Listed below are 13 crystals that contain nitrogen together with their Fermi velocity and density of states near the Fermi level, as calculated with LDA using SIESTA 5.4.2. The geometries had been optimized with r2SCAN prior to the calculations reported here. The mean atomic mass requires no calculation, since it is determined by the formula alone.

```
crystal  structure  mean Fermi velocity (×10⁵ m/s)  mean atomic mass (u)  DOS within 0.2 eV of the Fermi level (states/eV per atom)
YZrN2         R-3m                             8.3                  52.0                                                      0.237
MoN      NiAs type                             6.8                  55.0                                                      0.481
ZrTiN2        R-3m                             6.7                  41.8                                                      0.397
TiVN2       P4/mmm                             5.0                  31.7                                                      0.653
WMoN2         R-3m                             4.9                  77.0                                                      0.755
RuMoN2        R-3m                             4.7                  56.3                                                      0.707
TaNbCN        P3m1                             4.6                  75.0                                                      0.400
ZrVN2         R-3m                             4.3                  42.5                                                      0.500
Ta2CN         P3m1                             3.6                  97.0                                                      0.617
NbWCN         P3m1                             3.3                  75.7                                                      0.153
HfNbN2        Pmm2                             3.3                  74.9                                                      0.543
TiNbN2        Pmm2                             2.8                  42.2                                                      0.612
Cd2NF        P-3m1                             2.1                  64.5                                                      0.213
```

The values in the table reveal no clear connection between density of states near the Fermi level and Fermi velocity. Among these crystals, WMoN2 has the highest density of states near the Fermi level, at 0.755 states/eV per atom, and NbWCN the lowest, at 0.153 states/eV per atom. A mean density of states near the Fermi level of 0.648 states/eV per atom is found for the 3 crystals that contain molybdenum, compared with 0.432 states/eV per atom for the rest.